For 9 crystals of space group P6_3/mmc, the table gives the elastic constant C33, linear thermal expansion coefficient at 300 K and shear modulus as calculated with PET-OMAD-S in UPET.

| crystal | C33 (GPa) | linear thermal expansion at 300 K (×10⁻⁶/K) | shear modulus (GPa) |
|---|---|---|---|
| K3As | 30.3 | 40.06 | 6.5 |
| BaAgBi | 38.6 | 23.50 | 22.6 |
| LiO | 195.2 | 24.38 | 54.3 |
| GaInO3 | 269.9 | 6.18 | 75.7 |
| KNbO2 | 286.2 | 10.00 | 88.1 |
| InAgO2 | 305.2 | 7.11 | 30.2 |
| InAuO2 | 325.8 | 5.55 | 38.9 |
| InCuO2 | 331.8 | 2.36 | 31.5 |
| OsB2 | 791.6 | 4.55 | 170.6 |

On the whole, a larger linear thermal expansion coefficient at 300 K goes with a lower elastic constant C33. The tendency does not hold for LiO and BaAgBi. Although LiO has a larger linear thermal expansion coefficient at 300 K (24.38 ×10⁻⁶/K, compared with 23.50 ×10⁻⁶/K), its elastic constant C33 is higher: 195.2 GPa against 38.6 GPa. For InCuO2 2.36 ×10⁻⁶/K, InAgO2 7.11 ×10⁻⁶/K, InAuO2 5.55 ×10⁻⁶/K, the linear thermal expansion coefficient at 300 K does not move steadily up or down as the changing element descends the group. Averaged over the 4 crystals that contain indium, the linear thermal expansion coefficient at 300 K is 5.30 ×10⁻⁶/K. Over the remaining crystals it is 20.50 ×10⁻⁶/K. No crystal here exceeds K3As in linear thermal expansion coefficient at 300 K, and none falls below InCuO2.